# Crystals of two elements: densities of states near the Fermi level

Here we look at 17 crystals of two elements. Their densities of states near the Fermi level were calculated in CP2K 2026.2 with PBEsol, and the table below shows the results. The structures entering these calculations come from an earlier relaxation with r2SCAN. Only the mean atomic mass stands apart here, as it is obtained from the formula and not from the calculations.

| crystal | structure | DOS within 0.2 eV of the Fermi level (states/eV per atom) | mean atomic mass (u) |
|---|---|---|---|
| LuPt5 | P6/mmm | 0.7 | 191.7 |
| SrHf5 | P2/m | 1.3 | 163.3 |
| W2Mo3 | I4/mmm | 0.6 | 131.1 |
| WMo3 | C2/m | 0.6 | 117.9 |
| In6Ni | P4/mmm | 0.5 | 106.8 |
| HfP | P6_3/mmc | 0.3 | 104.7 |
| TaSi | Pnma | 0.5 | 104.5 |
| Zr2Sb | I4/mmm | 0.7 | 101.4 |
| Nb7Ru | I4/mmm | 0.8 | 93.9 |
| ZrNb2 | cubic Laves | 1.9 | 92.3 |
| Ti3Bi | P6_3/mmc | 1.6 | 88.1 |
| Al5W3 | Pmmm | 0.5 | 85.8 |
| Ni8W | I4/mmm | 1.2 | 72.6 |
| Cr3Rh | Pm-3n | 1.6 | 64.7 |
| TiGe2 | Fddd | 0.4 | 64.4 |
| ZrV2 | cubic Laves | 2.0 | 64.4 |
| Nb3Al5 | Pmmm | 0.5 | 51.7 |

- The density of states near the Fermi level ranges from 0.3 states/eV per atom for HfP up to 2.0 states/eV per atom for ZrV2.
- If you compare the density of states near the Fermi level with the mean atomic mass, you will not find a consistent pattern in this table.
- If we split the table into the 3 crystals that contain zirconium and the remaining ones, the mean density of states near the Fermi level is 1.5 states/eV per atom for the first group and 0.8 states/eV per atom for the second.